### A table of net spin moment per atom and lattice parameter a for crystals of the Cu3Au type

For 9 crystals of the Cu3Au type we calculated the net spin moment per atom and lattice parameter a with optB88-vdW, using SIESTA, and the results are collected in the table below.

| crystal | net moment per atom (μB) | a (Å) |
|---|---|---|
| FeCo3 | 1.820 | 3.5346 |
| AlCo3 | 0.918 | 3.5752 |
| FePt3 | 1.042 | 3.9211 |
| MnNi3 | 1.146 | 3.5408 |
| MnPt3 | 1.054 | 3.9359 |
| FePd3 | 1.067 | 3.8874 |
| CrPt3 | 0.686 | 3.9200 |
| CoPt3 | 0.695 | 3.8919 |
| FeNi3 | 1.179 | 3.5405 |

The net spin moment per atom is largest for FeCo3 (1.820 μB) and smallest for CrPt3 (0.686 μB). There is a general tendency for the net spin moment per atom to be smaller where the lattice parameter a is larger. A counterexample is MnPt3, whose lattice parameter a (3.9359 Å) is larger than that of CoPt3 (3.8919 Å) but whose net spin moment per atom (1.054 μB) is larger than the value for CoPt3 (0.695 μB). Each step down the group decreases the net spin moment per atom, as the series FeNi3 1.179 μB, FePd3 1.067 μB, FePt3 1.042 μB shows.